Calculations with PBEsol in VASP gave the formation energy and maximum zone-centre phonon frequency without LO shift listed here. The table holds 11 crystals of space group I4mm.

| crystal | formation energy (eV/atom) | max. phonon at Γ, no LO shift (cm⁻¹) |
|---|---|---|
| HfTiPb2O6 | −2.528 | 812.5 |
| CaLaAlO4 | −3.317 | 730.0 |
| Y2Sc4InN7 | −1.655 | 641.4 |
| Hf2NbC2N | −1.239 | 623.5 |
| ZrHf2C2N | −1.363 | 616.9 |
| Zr2NbCN2 | −1.410 | 605.5 |
| BaLaAlO4 | −3.200 | 597.3 |
| Ca4SbPO | −1.700 | 397.1 |
| AlNiAg | −0.264 | 299.0 |
| K2SnI4BrCl | −1.142 | 268.0 |
| In2AgSn2 | 0.003 | 112.4 |

Formation energy and maximum zone-centre phonon frequency without LO shift tend to move in opposite directions. Where the formation energy is higher, the maximum zone-centre phonon frequency without LO shift is usually lower. Compare Hf2NbC2N with Ca4SbPO. Hf2NbC2N has the higher formation energy: −1.239 eV/atom against −1.700 eV/atom. Its maximum zone-centre phonon frequency without LO shift is higher, though: 623.5 cm⁻¹ against 397.1 cm⁻¹. The same happens with Y2Sc4InN7 and BaLaAlO4. Here Y2Sc4InN7 has a higher formation energy of −1.655 eV/atom, while BaLaAlO4 has −3.200 eV/atom. Still, the maximum zone-centre phonon frequency without LO shift of Y2Sc4InN7 is higher: 641.4 cm⁻¹, compared with 597.3 cm⁻¹ for BaLaAlO4. The formation energy ranges from −3.317 eV/atom for CaLaAlO4 to 0.003 eV/atom for In2AgSn2. Calculations of this kind leave one question open: can all these crystals be made? Some exist only on paper.